## Crystals of space group R3m that contain selenium: minimum optical phonon frequency and lattice parameter a

I ran PBE+D3 calculations in CP2K for 12 crystals of space group R3m that contain selenium, and the table gives the resulting minimum optical phonon frequency and lattice parameter a.

\begin{tabular}{lrr}
\hline
crystal & min. optical phonon at Γ (cm⁻¹) & a (Å) \\
\hline
Hg2TeSe & 13.7 & 4.52 \\
CdHgTeSe & 20.3 & 4.51 \\
HgPbSe2 & 15.5 & 4.35 \\
ZnHgTeSe & -45.5 & 4.32 \\
BiSbTe2Se & 43.8 & 4.31 \\
Cd2SeS & 33.2 & 4.25 \\
BiSbSe3 & 48.7 & 4.13 \\
AuSbSeS & 34.3 & 4.12 \\
GaInTeSe & 55.1 & 4.09 \\
In2SeS & 42.7 & 3.99 \\
Al2TeSe & 56.1 & 3.94 \\
Al2SeS & 76.5 & 3.66 \\
\hline
\end{tabular}

As a rule, though not without exceptions, a larger lattice parameter a goes together with a lower minimum optical phonon frequency in this table. One departure from the trend: CdHgTeSe has a larger lattice parameter a than ZnHgTeSe (4.51 Å versus 4.32 Å), while its minimum optical phonon frequency is higher (20.3 cm⁻¹ versus -45.5 cm⁻¹). A comparison of BiSbTe2Se with AuSbSeS also runs against the trend. With 4.31 Å against 4.12 Å, BiSbTe2Se has the larger lattice parameter a, but its minimum optical phonon frequency of 43.8 cm⁻¹ is higher than that of AuSbSeS, which is 34.3 cm⁻¹. With lattice parameters a of 4.32 Å and 4.31 Å, ZnHgTeSe and BiSbTe2Se hardly differ in this respect, whereas their minimum optical phonon frequencies of -45.5 cm⁻¹ and 43.8 cm⁻¹ do. The largest lattice parameter a in the table belongs to Hg2TeSe (4.52 Å), and the smallest to Al2SeS (3.66 Å). The 4 crystals that contain mercury have a mean lattice parameter a of 4.42 Å, against 4.06 Å for the others.

In the table above, negative phonon frequencies denote imaginary frequencies. An imaginary frequency indicates that the structure is not stable in this form.